The values in the following table, the mean nearest-neighbour distance and elastic constant C12 of 9 crystals of three elements, were obtained from LDA calculations in SIESTA.

```json
[
  {"crystal": "TiNiSn (half-Heusler)", "mean nearest-neighbour distance (Å)": 2.52, "C12 (GPa)": 100},
  {"crystal": "YInN2 (P4/mmm)", "mean nearest-neighbour distance (Å)": 2.37, "C12 (GPa)": 87},
  {"crystal": "KCoF3 (cubic perovskite)", "mean nearest-neighbour distance (Å)": 2.14, "C12 (GPa)": 62},
  {"crystal": "ZnCd3Se4 (P-43m)", "mean nearest-neighbour distance (Å)": 2.51, "C12 (GPa)": 57},
  {"crystal": "Sc3AlN (Pm-3m)", "mean nearest-neighbour distance (Å)": 2.35, "C12 (GPa)": 54},
  {"crystal": "Ge2Pb3C (I-4m2)", "mean nearest-neighbour distance (Å)": 2.55, "C12 (GPa)": 46},
  {"crystal": "In2BiP (P-4m2)", "mean nearest-neighbour distance (Å)": 2.66, "C12 (GPa)": 31},
  {"crystal": "AlIn2As3 (I-4m2)", "mean nearest-neighbour distance (Å)": 2.54, "C12 (GPa)": 29},
  {"crystal": "In2SeS (R3m)", "mean nearest-neighbour distance (Å)": 2.58, "C12 (GPa)": 28}
]
```

Of the crystals in the table, In2BiP has the largest mean nearest-neighbour distance, at 2.66 Å, while KCoF3 has the smallest, at 2.14 Å. The elastic constant C12 and the mean nearest-neighbour distance largely run against each other: a higher elastic constant C12 usually comes with a smaller mean nearest-neighbour distance. TiNiSn and Sc3AlN provide a counterexample. The elastic constant C12 of TiNiSn is higher (100 GPa against 54 GPa), but the mean nearest-neighbour distance of TiNiSn is larger (2.52 Å against 2.35 Å).